Density and mean nearest-neighbour distance across crystals of space group Fd-3m

For 11 crystals of space group Fd-3m, the table gives density and mean nearest-neighbour distance. Everything in it was computed with r2SCAN+rVV10 in VASP. Mean atomic mass is just worked out from the formula, so it isn't a computed result like the other columns.

| crystal | mean atomic mass (u) | density (g/cm³) | mean nearest-neighbour distance (Å) |
|---|---|---|---|
| P2O3 | 22.0 | 2.25 | 1.652 |
| KOs2S6 | 68.0 | 4.84 | 2.451 |
| Y2Ti2O7 | 35.0 | 4.99 | 2.019 |
| RbOs2S6 | 73.1 | 5.11 | 2.458 |
| CrSe2 | 70.0 | 5.60 | 2.489 |
| RbOs2Se6 | 104.4 | 6.39 | 2.585 |
| RbOs2O6 | 62.4 | 7.19 | 2.046 |
| ZnCd | 88.9 | 8.11 | 2.870 |
| ZnCu | 64.5 | 8.64 | 2.525 |
| Bi2O3 | 93.2 | 8.94 | 2.129 |
| ZnAg | 86.6 | 9.25 | 2.723 |

There is a general tendency for the mean atomic mass to be higher where the mean nearest-neighbour distance is larger, with some exceptions. ZnCu doesn't fit that tendency. Its mean nearest-neighbour distance is larger than that of Bi2O3 (2.525 Å against 2.129 Å), yet its mean atomic mass is lower (64.5 u against 93.2 u). The mean nearest-neighbour distance ranges from 1.652 Å for P2O3 up to 2.870 Å for ZnCd.